**Values of distance to the site's neighbours and maximum atomic spin moment across point defects in crystals that contain gallium**

What follows are 8 point defects in crystals that contain gallium with their distance to the site's neighbours and maximum atomic spin moment. Every value comes from our own PBEsol calculations in GPAW.

| crystal | crystal structure | defect | mean distance to neighbours (Å) | max. spin moment of an atom (μB) |
|---|---|---|---|---|
| GaAgSe2 | I-42d | 6.25% Sb | 2.635 | 0.17 |
| Ga2TeS2 | I4_1md | Pb-doped, cell of 30 atoms | 2.793 | 0.19 |
| GaS | – | Bi-doped, sheet, cell of 36 atoms | 2.743 | 0.20 |
| Ga2CdS4 | I-4 | Sb-doped, cell of 35 atoms | 2.682 | 0.22 |
| GaF3 | R-3c | 4.17% S | 2.273 | 0.48 |
| MnGa4 | Im-3m | Sn-doped, cell of 30 atoms | 2.489 | 1.18 |
| GaCuSe2 | I-42d | Co-doped, cell of 32 atoms | 2.327 | 1.60 |
| NaGaS2 | I-42d | Mn-doped, cell of 32 atoms | 2.436 | 3.73 |

- No crystal in the table has a distance to the site's neighbours above that of Pb-doped Ga2TeS2 (2.793 Å) or below that of GaF3 with 4.17% S (2.273 Å).
- Where the distance to the site's neighbours is larger, the maximum atomic spin moment is usually smaller.
- An exception to watch for is Bi-doped GaS. Its distance to the site's neighbours of 2.743 Å is above the 2.635 Å of GaAgSe2 with 6.25% Sb, and still its maximum atomic spin moment (0.20 μB) is larger than that of GaAgSe2 with 6.25% Sb (0.17 μB).
- Mn-doped NaGaS2 and GaF3 with 4.17% S are another exception: Mn-doped NaGaS2 has the larger distance to the site's neighbours (2.436 Å against 2.273 Å), yet its maximum atomic spin moment is larger (3.73 μB against 0.48 μB).
- If we take only the 4 crystals that contain sulfur, the distance to the site's neighbours averages 2.663 Å. Over the remaining crystals it averages 2.431 Å.